# Volume per atom and density across crystals that contain oxygen

Calculations with PET-MAD-S 1.6 in UPET 0.3.1 supplied the volume per atom and density shown for the 9 crystals that contain oxygen in this table. No calculation lies behind the mean atomic mass, which is determined by the composition given in the formula.

```
crystal     structure  volume per atom (Å³)  mean atomic mass (u)  density (g/cm³)
MgSeO4           Cmcm                  12.1                 27.88             3.83
Y3AlO6             R3                  12.7                 38.97             5.10
BaZr2SnO6        Pmm2                  14.8                 53.45             6.01
Ba2CaWO6        Fm-3m                  14.8                 59.46             6.66
Zr2HfTiO8       P-4m2                  10.9                 44.73             6.80
Ba3ZrSn2O9      P-3m1                  14.4                 58.98             6.82
HfMoH2O6          R-3                   9.0                 37.24             6.89
NbInPb2O6      P4/mmm                  13.8                 71.81             8.61
Lu2O3            R-3c                  13.5                 79.59             9.77
```

As a rule, though with exceptions, a crystal whose density is higher also has a higher mean atomic mass. Not every pair follows it, however. For HfMoH2O6 the density is 6.89 g/cm³ and for BaZr2SnO6 it is 6.01 g/cm³, so HfMoH2O6 has the higher density, but its mean atomic mass of 37.24 u is lower than the 53.45 u found for BaZr2SnO6. The lower density of BaZr2SnO6 comes entirely from the space its atoms occupy. At 14.8 Å³ per atom, compared with 9.0 Å³ for HfMoH2O6, the larger volume more than offsets the heavier atoms.